**Crystals of four elements: effective electron mass, band gap and mean nearest-neighbour distance**

This entry recorded the effective electron mass, band gap and mean nearest-neighbour distance of 10 crystals of four elements. All values were calculated at the r2SCAN level with the unnamed code.

\begin{tabular}{lrrrr}
\hline
crystal & structure & electron mass (mₑ) & band gap (eV) & mean nearest-neighbour distance (Å) \\
\hline
GdYSc2O6 & Pmn2\_1 & 2.7 & 4.604 & 2.121 \\
NaLuTi2O6 & Amm2 & 1.6 & 2.850 & 1.956 \\
Ba6SiSnO10 & I-42m & 0.6 & 2.469 & 2.181 \\
Ba2ZrTiO6 & P4mm & 0.7 & 2.856 & 2.142 \\
Al7Sb2As4P & R3m & 0.3 & 0.869 & 2.470 \\
La2TaNbS8 & C2 & 0.6 & 0.905 & 2.455 \\
Mg4ZrGeO8 & I-4 & 0.4 & 3.888 & 1.880 \\
In2Ag2TeSe3 & C2 & 0.1 & 0.423 & 2.648 \\
Y2Sc3InN6 & Pm & 0.5 & 1.465 & 2.156 \\
Sr2ZnBiP & P2\_1/m & 0.5 & 0.629 & 2.641 \\
\hline
\end{tabular}

Of the crystals listed, GdYSc2O6 had the largest band gap, 4.604 eV, and In2Ag2TeSe3 had the smallest band gap, 0.423 eV. Crystals with a larger mean nearest-neighbour distance tended to have a smaller band gap. An exception was GdYSc2O6: its mean nearest-neighbour distance of 2.121 Å was larger than the 1.956 Å of NaLuTi2O6, yet its band gap, 4.604 eV, was larger than that of NaLuTi2O6, 2.850 eV. Calculations of this kind did not show whether all of these crystals can be made, and some of them exist only on paper.